**The lattice parameter a, density and maximum zone-centre phonon frequency without LO shift of crystals of the CsCl type**

Using the unnamed code at the PBEsol level, the lattice parameter a, density and maximum zone-centre phonon frequency without LO shift were worked out for 8 crystals of the CsCl type, as the table shows.

```
crystal,a (Å),density (g/cm³),"max. phonon at Γ, no LO shift (cm⁻¹)"
TaCu,3.082,13.9,149.99
LuHg,3.590,13.5,86.58
HfMo,3.281,12.9,179.22
ThLa,3.992,9.7,82.10
MgTa,3.307,9.4,300.56
NbCu,3.089,8.8,158.80
VCu,2.920,7.6,192.23
InSb,3.729,7.6,85.11
```

The lattice parameter a and the maximum zone-centre phonon frequency without LO shift tended to move in opposite directions in this table. One exception was MgTa compared with TaCu. Its lattice parameter a was larger, at 3.307 Å versus 3.082 Å, but its maximum zone-centre phonon frequency without LO shift, at 300.56 cm⁻¹, was higher than the 149.99 cm⁻¹ of TaCu. The lattice parameter a hardly separated HfMo from MgTa (3.281 Å against 3.307 Å). The maximum zone-centre phonon frequency without LO shift did, at 179.22 cm⁻¹ against 300.56 cm⁻¹.